The following table reports calculated shear modulus, Debye temperature and density for 17 crystals that contain oxygen, obtained with PET-OMAD-S in UPET 0.3.1.

```
crystal    structure  shear modulus (GPa)  elastic Debye temperature (K)  density (g/cm³)
Zn3CdO4           Cm                29.91                         320.23             6.04
Zn4Se3O        P-43m                31.13                         294.86             5.54
CdSnO3           R-3                41.25                         343.13             7.12
MgZn2O3         P3m1                41.49                         434.77             4.75
PbTiO3          P4mm                42.80                         329.40             7.97
SrSb2O6        P-31m                44.80                         391.39             5.41
Mg2Pd3O8      P6_3mc                52.64                         453.94             5.72
NaNbO3           R3c                52.71                         494.71             4.54
TiO2        I4_1/amd                54.05                         555.95             3.91
SrO        rock salt                55.85                         425.73             5.11
IrMoO5          Amm2                81.40                         493.17             6.75
Mg3CdO4        Pm-3m                88.65                         641.93             4.87
HfGeO4        I4_1/a                94.84                         512.06             8.53
TaAl2SbO8         P2               104.66                         609.05             6.67
HfO2            Pa-3               107.72                         479.03            10.36
K2TaSbO6       Fm-3m               114.84                         605.81             6.28
ScVNO            R3m               125.93                         749.10             5.40
```

Of all entries, the Debye temperature is highest for ScVNO, at 749.10 K, and lowest for Zn4Se3O, at 294.86 K. In general, the Debye temperature increases with the shear modulus, so that a higher shear modulus mostly goes along with a higher Debye temperature. This trend is not without exceptions. HfO2 has a higher shear modulus than TiO2 (107.72 GPa against 54.05 GPa), yet its Debye temperature is lower (479.03 K against 555.95 K).

These results do not indicate whether each crystal can be prepared, and some of the structures exist only on paper.